Crystals that contain gold: calculated mean nearest-neighbour distance and formation energy

Gathered in the table are 13 crystals that contain gold, together with their mean nearest-neighbour distance and formation energy as calculated with UPET using PET-OMAD-S.

```
crystal   structure  mean nearest-neighbour distance (Å)  formation energy (eV/atom)
Au4NCl        I-4m2                                2.195                       0.572
Nb3Au5        Im-3m                                2.826                       0.088
AuPt3          Cmmm                                2.771                       0.039
Au5Sn           R32                                2.889                      -0.053
AgAu3Pd2       C2/m                                2.814                      -0.067
Cu3AuSn4       P2/m                                2.613                      -0.098
RbAu5        P6/mmm                                2.861                      -0.143
CuAu2Sn3     Cmc2_1                                2.706                      -0.154
AuRhGe2      Pmn2_1                                2.481                      -0.283
LiAu      NiAs type                                2.641                      -0.295
BaGaAu4      P6/mmm                                2.870                      -0.319
RbAuH2S2         Pm                                1.827                      -0.364
Y3CuAu2       P-3m1                                2.994                      -0.650
```

The highest formation energy in the set belongs to Au4NCl (0.572 eV/atom), and the lowest to Y3CuAu2 (-0.650 eV/atom). Knowing the mean nearest-neighbour distance of a crystal in this set says little about its formation energy, since the two vary without any evident pattern.